For 10 crystals that contain phosphorus, the Young's modulus and transverse speed of sound were calculated with PET-OMAD-S using UPET and are given below. The column with the mean atomic mass follows from the formula alone.

| crystal | structure | Young's modulus (GPa) | mean atomic mass (u) | transverse speed of sound (km/s) |
|---|---|---|---|---|
| Mg3Sb2P4 | P-43m | 21.1 | 49 | 1.504 |
| Lu4Sb2AsP | P2/m | 56.1 | 131 | 1.520 |
| InP | NiAs type | 62.1 | 73 | 1.975 |
| AlIn7Sb3As2P3 | Pm | 63.1 | 90 | 2.157 |
| GaInP2 | P3m1 | 88.9 | 62 | 2.771 |
| AlGaSbP | I-4m2 | 85.1 | 62 | 2.794 |
| Nb6AlP | Pm-3 | 171.2 | 77 | 2.883 |
| Ga4AsP3 | I-42m | 107.8 | 56 | 3.096 |
| Zn2Si2As3P | C2 | 113.2 | 55 | 3.188 |
| ZrP | rock salt | 155.5 | 61 | 3.234 |

The Young's modulus ranges from 21.1 GPa for Mg3Sb2P4 to 171.2 GPa for Nb6AlP. In general, the Young's modulus is higher where the transverse speed of sound is higher. Zn2Si2As3P and Nb6AlP run against this tendency. The transverse speed of sound is 3.188 km/s for Zn2Si2As3P and 2.883 km/s for Nb6AlP, but the Young's modulus of Zn2Si2As3P, 113.2 GPa, is lower than that of Nb6AlP, 171.2 GPa. A mean Young's modulus of 56.4 GPa is found for the 4 crystals that contain antimony, against 116.5 GPa for the remaining ones.